Calculated elastic constant C12, Young's modulus, longitudinal speed of sound and elastic constant C44 for crystals that contain phosphorus

PBE+D3(BJ) calculations in GPAW gave the elastic constant C12, Young's modulus, longitudinal speed of sound and elastic constant C44 listed here for 12 crystals that contain phosphorus.

```
crystal      structure  C12 (GPa)  Young's modulus (GPa)  longitudinal speed of sound (km/s)  C44 (GPa)
GaB3P4           P-43m      79.46                  262.0                                 9.1        127
AlP        zinc blende      67.72                  119.8                                 8.0         62
GaIn3P4          P-43m      55.06                   90.8                                 5.0         47
In3AsP2          I-4m2      28.41                   77.0                                 4.5         40
LiBeP           P4/nmm       7.44                  122.4                                 8.1         46
InP        zinc blende      52.45                   82.2                                 4.8         43
GaP        zinc blende      62.98                  126.2                                 6.2         65
Ga3As2P           P3m1      45.42                  110.8                                 5.3         39
Al3AsP2           P3m1      53.69                  113.7                                 7.1         39
Al3As2P           P3m1      50.04                  107.7                                 6.4         37
Al3AsP2          I-4m2      34.72                  113.6                                 7.1         58
Al2GaAs2P        I-4m2      31.21                  108.5                                 5.9         55
```

A tendency showed between Young's modulus and longitudinal speed of sound: the two mostly rose together. The comparison of GaP with Al3AsP2 (P3m1) ran the other way. With 126.2 GPa against 113.7 GPa, GaP had the higher Young's modulus, yet its longitudinal speed of sound of 6.2 km/s was lower than the 7.1 km/s of Al3AsP2 (P3m1). In Young's modulus, the table spanned 77.0 GPa (In3AsP2) to 262.0 GPa (GaB3P4). Crystals that contain indium, 3 in all, averaged 83.3 GPa in Young's modulus, against 131.6 GPa for the remaining ones. The series AlP 119.8 GPa, GaP 126.2 GPa, InP 82.2 GPa replaced one element by the next in its group, and the Young's modulus changed direction along the way.